### Antimony-doped crystals that contain germanium: distance to the site's neighbours and maximum gap near the Fermi level

The table below lists the distance to the site's neighbours and maximum gap near the Fermi level of 13 antimony-doped crystals that contain germanium, all calculated with PBEsol in GPAW.

| crystal | crystal structure | defect | mean distance to neighbours (Å) | max. gap near the Fermi level (eV) |
|---|---|---|---|---|
| Si2GeN4 | Pm | Sb-doped, cell of 28 atoms | 1.9965 | 1.784 |
| SiGe3Sn2N8 | Cm | Sb-doped, cell of 28 atoms | 2.0941 | 0.760 |
| SiGeSnN4 | Cm | Sb-doped, cell of 28 atoms | 2.0890 | 0.969 |
| Si7Ge3 | R3m | Sb-doped, cell of 30 atoms | 2.5862 | 0.308 |
| SiGe | P3m1 | Sb-doped, cell of 48 atoms | 2.6281 | 0.234 |
| GeS | Pnma | Sb-doped, cell of 32 atoms | 2.7226 | 0.456 |
| Ge2SiN4 | Imma | Sb-doped, cell of 28 atoms | 2.0684 | 2.023 |
| Si5Ge3 | Pmm2 | Sb-doped, cell of 32 atoms | 2.5926 | 0.328 |
| Si2Ge | Pm | Sb-doped, cell of 24 atoms | 2.5881 | 0.265 |
| Si5Ge | C2/m | Sb-doped, cell of 36 atoms | 2.5823 | 0.209 |
| GeSnO4 | Cmmm | Sb-doped, cell of 24 atoms | 2.0309 | 0.452 |
| SiGe3 | R3m | Sb-doped, cell of 28 atoms | 2.6516 | 0.210 |
| Si3Ge | R3m | Sb-doped, +1.5% biaxial strain in the (0001) plane, cell of 28 atoms | 2.5795 | 0.464 |

Of all the crystals here, Sb-doped Ge2SiN4 has the largest maximum gap near the Fermi level (2.023 eV), while Sb-doped Si5Ge has the smallest (0.209 eV). Crystals with a larger distance to the site's neighbours tend to have a smaller maximum gap near the Fermi level. You can see an exception in Sb-doped GeS and Sb-doped Si5Ge: Sb-doped GeS has the larger distance to the site's neighbours of the two, 2.7226 Å compared with 2.5823 Å, and still its maximum gap near the Fermi level (0.456 eV) is larger than that of Sb-doped Si5Ge (0.209 eV).